This table holds calculated values of band gaps for 11 crystals that contain hafnium. The calculations used HSE06 and were run in VASP. All crystals entered the calculations in structures previously relaxed with PBEsol. The mean atomic mass listed here is derived from the formula rather than calculated.

| crystal | structure | band gap (eV) | mean atomic mass (u) |
|---|---|---|---|
| K4ZrHfF12 | C2 | 8.209 | 36.3 |
| HfSi3O8 | R3m | 6.084 | 32.6 |
| HfO2 | Pnma | 6.080 | 70.2 |
| CaHf2PbO6 | P4/mmm | 4.439 | 70.0 |
| HfTiN2F2 | P-4m2 | 3.560 | 48.7 |
| SrHfAl2O6 | P4/mmm | 3.523 | 41.6 |
| HfTiSiGeO8 | I-4m2 | 2.716 | 37.9 |
| CaHf2ZnO6 | P4/mmm | 1.271 | 55.8 |
| Ca4ZrHf3Te12 | P-1 | 0.627 | 115.9 |
| HfPdPb | half-Heusler | 0.478 | 164.0 |
| HfC | WC type | 0.000 | 95.3 |

K4ZrHfF12 reaches the largest band gap in the table (8.209 eV), while HfC has the smallest (0.000 eV). In most pairs of crystals, the one with the higher mean atomic mass has the smaller band gap. Compare HfO2 and HfTiSiGeO8: the mean atomic mass is 70.2 u for HfO2 and 37.9 u for HfTiSiGeO8, while the band gap is 6.080 eV and 2.716 eV. Against the tendency, the band gap of HfO2 is larger.